I calculated the minimum direct gaps of 8 crystals of space group Fm-3m with PBE+rVV10L, running VASP 6.6.1, and set out the values in the table below. The atomic positions and cell shapes are those obtained by an earlier relaxation with PBEsol. The mean atomic mass is derived from the formula of each crystal and not from the calculations.

| crystal | mean atomic mass (u) | minimum direct gap (eV) |
|---|---|---|
| ScNbPb2O6 | 64.8 | 2.568 |
| LuNbPb2O6 | 77.8 | 2.384 |
| YNbPb2O6 | 69.2 | 2.264 |
| Na2ScAgF6 | 31.3 | 2.032 |
| BaTi2PbO6 | 53.6 | 1.897 |
| BaCaTi2O6 | 36.9 | 1.830 |
| BaSrTi2O6 | 41.7 | 1.810 |
| LaNbPb2O6 | 74.2 | 1.619 |

Of the crystals in the table, ScNbPb2O6 has the largest minimum direct gap, 2.568 eV, and LaNbPb2O6 the smallest, 1.619 eV. The minimum direct gap gives little indication of the mean atomic mass here. The two do not appear to be related in any clear way. Averaged over the 3 crystals that contain titanium, the minimum direct gap is 1.846 eV. For the remaining crystals the mean is 2.173 eV.